# Summary of densities of states near the Fermi level for crystals that contain boron

For 12 crystals that contain boron, the densities of states near the Fermi level were calculated with SCAN, using VASP 6.6.1. The results are given in the table below. All calculations used structures that had been relaxed beforehand with PBEsol. The mean atomic mass column follows from the chemical formula and does not depend on the calculations.

| crystal | structure | DOS within 0.2 eV of the Fermi level (states/eV per atom) | mean atomic mass (u) |
|---|---|---|---|
| W3Mo3B2P2 | Amm2 | 0.504 | 92 |
| CoPtB2 | P2_1/m | 0.494 | 69 |
| TaMo2B6 | P6/mmm | 0.455 | 49 |
| AlMo2B2 | Cmmm | 0.390 | 48 |
| VB2 | P6/mmm | 0.369 | 24 |
| FePtB2 | I-4m2 | 0.275 | 68 |
| MgScB4 | Pmmm | 0.181 | 19 |
| B5As2N3 | R3m | 0.077 | 25 |
| In3BSb4 | P-43m | 0.076 | 105 |
| GaBSb2 | R3m | 0.052 | 81 |
| Ga3BSb4 | R3m | 0.037 | 88 |
| GaB3As2N2 | R3m | 0.015 | 35 |

The highest density of states near the Fermi level in the table belongs to W3Mo3B2P2 (0.504 states/eV per atom), and the lowest belongs to GaB3As2N2 (0.015 states/eV per atom). There is no clear connection between the mean atomic mass and the density of states near the Fermi level of these crystals. Splitting the table by whether the crystals contain gallium gives 3 crystals with a mean density of states near the Fermi level of 0.035 states/eV per atom, and a mean of 0.313 states/eV per atom for the rest.